Computed values for point defects in crystals that contain selenium: outward shift of the neighbours and maximum gap near the Fermi level

The table covers 11 point defects in crystals that contain selenium. Its columns give the outward shift of the neighbours and maximum gap near the Fermi level, as calculated with LDA in SIESTA 5.4.2.

| crystal | crystal structure | defect | mean outward shift of neighbours (Å) | max. gap near the Fermi level (eV) |
|---|---|---|---|---|
| WMoSe4 | P-6m2 | Se-on-W antisite, cell of 24 atoms | 0.094 | 0.263 |
| WSeS | Pm | S vacancy (site 1 of 4), cell of 23 atoms | -0.045 | 0.311 |
| Pt3Se5S | – | Pt vacancy (next to 2 S and 4 Se), sheet, cell of 26 atoms | -0.295 | 0.346 |
| In4Se3S | P3m1 | Se vacancy (site 3 of 3), cell of 31 atoms | -0.284 | 0.380 |
| Ge2SnTe2Se | P3m1 | Ge vacancy (3-fold site), cell of 23 atoms | -0.060 | 0.412 |
| Cd2AsPSe6 | – | Se-on-Cd antisite (site 2 of 2), sheet, cell of 30 atoms | 0.097 | 0.471 |
| HfSe2 | CdI2 type | Se vacancy, +1.5% biaxial strain in the (0001) plane, cell of 26 atoms | 0.337 | 0.550 |
| Ge2SeS | – | S-on-Se antisite, sheet, cell of 36 atoms | -0.041 | 1.099 |
| Zn4SeS3 | P3m1 | S vacancy (site 2 of 3), cell of 31 atoms | -0.265 | 1.182 |
| MgSe | rock salt | Mg vacancy, cell of 31 atoms | 0.043 | 1.694 |
| ZnBeSe2 | P3m1 | Be-on-Zn antisite, cell of 36 atoms | -0.164 | 2.493 |

The outward shift of the neighbours does not follow the maximum gap near the Fermi level in any clear way here. The table holds 5 crystals that contain sulfur. The mean outward shift of the neighbours is -0.186 Å for these and 0.058 Å for the rest. The outward shift of the neighbours of the Se vacancy in HfSe2 is 0.337 Å. This is the largest value in the table. The outward shift of the neighbours of the Pt vacancy in Pt3Se5S is the smallest, at -0.295 Å.